Results for crystals of three elements: bulk modulus, maximum zone-centre phonon frequency without LO shift and Fermi velocity

The table below gives the bulk modulus, maximum zone-centre phonon frequency without LO shift and Fermi velocity of 6 crystals of three elements. All values were calculated with LDA in GPAW 26.7.0.

<table>
<tr><th>crystal</th><th>structure</th><th>bulk modulus (GPa)</th><th>max. phonon at Γ, no LO shift (cm⁻¹)</th><th>mean Fermi velocity (×10⁵ m/s)</th></tr>
<tr><td>ZrHfB2</td><td>P4/mmm</td><td>186</td><td>565.21</td><td>6.60</td></tr>
<tr><td>LiAuSn2</td><td>P-3m1</td><td>44</td><td>413.23</td><td>10.07</td></tr>
<tr><td>Al2CoCu</td><td>P4/mmm</td><td>172</td><td>374.20</td><td>4.58</td></tr>
<tr><td>MgNiP</td><td>half-Heusler</td><td>126</td><td>331.73</td><td>5.82</td></tr>
<tr><td>Fe2CoGe</td><td>F-43m</td><td>249</td><td>271.31</td><td>3.42</td></tr>
<tr><td>YZnPb</td><td>half-Heusler</td><td>64</td><td>183.01</td><td>5.66</td></tr>
</table>

As a rule, the Fermi velocity is higher where the maximum zone-centre phonon frequency without LO shift is higher, though the rule is not strict. Compare ZrHfB2 with LiAuSn2. The maximum zone-centre phonon frequency without LO shift of ZrHfB2 is higher (565.21 cm⁻¹ against 413.23 cm⁻¹), while its Fermi velocity is lower (6.60 ×10⁵ m/s against 10.07 ×10⁵ m/s), contrary to the tendency. The Fermi velocity ranges from 3.42 ×10⁵ m/s for Fe2CoGe to 10.07 ×10⁵ m/s for LiAuSn2.